The table lists the distance to the site's neighbours and change in volume per atom of 21 scandium-doped crystals, calculated with PET-MAD-S 1.6 in UPET.

```
crystal,crystal structure,defect,mean distance to neighbours (Å),change in volume (%)
Ca4InBi,P4mm,"Sc-doped, cell of 24 atoms",3.7139,-2.219
Sr2TiNbO6,I4/m,"Sc-doped, cell of 30 atoms",2.6927,-1.952
Y4ZrHfO10,Amm2,"Sc-doped, cell of 32 atoms",2.1726,-1.700
ZrHfNbN3,Imm2,"Sc-doped, cell of 30 atoms",2.2433,-0.540
ZrSiC2,P3m1,"Sc-doped, cell of 32 atoms",2.1556,-0.538
Al3InN4,Pm,"Sc-doped, cell of 32 atoms",2.0615,-0.529
Zr4CN3,R-3m,"Sc-doped, cell of 32 atoms",2.3260,-0.378
ZrSO,P4/nmm,"Sc-doped, cell of 24 atoms",2.1778,-0.162
ZrAl3,I4/mmm,"Sc-doped, cell of 32 atoms",2.9038,0.023
BaZrAg2Sb4,P4mm,"Sc-doped, cell of 32 atoms",3.2493,0.224
ZrHf5,P-6m2,"Sc-doped, cell of 24 atoms",3.1871,0.259
TiTaAl4,Amm2,"Sc-doped, cell of 36 atoms",2.8657,0.968
AuSn,NiAs type,"Sc-doped, cell of 32 atoms",2.9461,1.098
TiSi,Cmmm,"Sc-doped, cell of 32 atoms",2.8250,1.108
TiTaC,Imma,"Sc-doped, cell of 24 atoms",2.2608,1.329
TiBe12,I4/mmm,"Sc-doped, cell of 52 atoms",2.7182,1.346
TiTaAl6,Cmmm,"Sc-doped, cell of 32 atoms",2.8639,1.400
Ti8C5,R-3m,"Sc-doped, cell of 26 atoms",2.2453,1.437
TiTaSi4,Amm2,"Sc-doped, cell of 30 atoms",2.6935,1.694
AlN,wurtzite,"Sc-doped, cell of 36 atoms",2.0510,1.992
GaAlN2,P3m1,"Sc-doped, cell of 32 atoms",2.0468,2.167
```

- The distance to the site's neighbours and the change in volume per atom did not show any consistent trend with respect to each other in this set.
- With 2.6927 Å and 2.6935 Å, Sc-doped Sr2TiNbO6 and Sc-doped TiTaSi4 hardly differed in distance to the site's neighbours. Their change in volume per atom, however, was -1.952 % and 1.694 %.
- With 2.167 %, Sc-doped GaAlN2 showed the largest change in volume per atom of all entries. At the other end, the change in volume per atom of Sc-doped Ca4InBi was -2.219 %.
- For the 3 crystals that contain oxygen, the change in volume per atom averaged -1.271 %. The other crystals averaged 0.602 %.